**A table of density, volume per atom and elastic constant C12 for crystals of four elements**

This table collects calculated density, volume per atom and elastic constant C12 for 13 crystals of four elements, obtained with PET-OMat-S in UPET.

| crystal | structure | density (g/cm³) | volume per atom (Å³) | C12 (GPa) |
|---|---|---|---|---|
| TiMoCN | P3m1 | 6.842 | 10.30 | 147.44 |
| ZrCrCN | P4/mmm | 6.278 | 11.19 | 145.08 |
| Hf2Ti2C3N | R-3m | 9.286 | 11.24 | 123.89 |
| YScGaN3 | P3m1 | 5.669 | 11.99 | 134.03 |
| MnGa2SnO6 | P-6m2 | 5.655 | 12.01 | 276.16 |
| Hf2NiRuSi2 | R-3m | 9.103 | 17.42 | 106.91 |
| La2Zn3Pd4Ge3 | P6/mmm | 8.187 | 18.89 | 61.45 |
| Mn3Au2PtSb3 | P3m1 | 9.511 | 21.71 | 74.70 |
| In2CoNiBi2 | R3m | 9.593 | 22.08 | 49.50 |
| CaFeCoBi2 | I-4m2 | 8.271 | 23.00 | 51.84 |
| Ga2In3As3P2 | R3m | 4.907 | 26.08 | 34.84 |
| GaInSbP | R3m | 4.947 | 28.30 | 32.30 |
| Mg2AlCuTe4 | I-42m | 4.329 | 31.15 | 31.67 |

The elastic constant C12 and the volume per atom tend to move in opposite directions: a higher elastic constant C12 usually goes with a smaller volume per atom. The tendency does not hold for MnGa2SnO6 and ZrCrCN. Although the elastic constant C12 of MnGa2SnO6 is higher (276.16 GPa against 145.08 GPa), its volume per atom is larger (12.01 Å³ against 11.19 Å³). The elastic constant C12 ranges from 31.67 GPa for Mg2AlCuTe4 to 276.16 GPa for MnGa2SnO6.